Here we compare distance to the site's neighbours and change in volume per atom for 8 point defects in crystals that contain titanium. The values come from calculations with EAM, run in LAMMPS.

| crystal | crystal structure | defect | mean distance to neighbours (Å) | change in volume (%) |
|---|---|---|---|---|
| TiTaAl6 | P4/mmm | Pb-doped, cell of 32 atoms | 3.11 | 7.14 |
| Ti | hcp | 6.25% Mg | 2.98 | 1.77 |
| TiPt3 | Cmmm | 12.5% Zr, −0.5% biaxial strain in the (110) plane | 2.85 | 1.61 |
| TiW7 | Cmmm | 14.3% Ta | 2.78 | 1.47 |
| Ti2Pd3 | Cmcm | 16.7% Ag | 2.88 | 1.42 |
| Ti2Mo5 | Fmmm | 10% Ta | 2.77 | 1.00 |
| Ti2PdPt9 | P4/mmm | Co-doped, cell of 24 atoms | 2.75 | -1.23 |
| TiPt8 | I4/mmm | 12.5% Ni | 2.72 | -3.49 |

Distance to the site's neighbours and change in volume per atom tend to move together. Where the distance to the site's neighbours is larger, the change in volume per atom is mostly larger. Take Ti2Pd3 with 16.7% Ag and TiPt3 with 12.5% Zr. Ti2Pd3 with 16.7% Ag has the larger distance to the site's neighbours, 2.88 Å against 2.85 Å. But its change in volume per atom is smaller, 1.42 % against 1.61 %. The 3 crystals that contain platinum have a mean distance to the site's neighbours of 2.77 Å. The others average 2.90 Å. Pb-doped TiTaAl6 has the largest distance to the site's neighbours in the table, at 3.11 Å. TiPt8 with 12.5% Ni has the smallest distance to the site's neighbours, at 2.72 Å.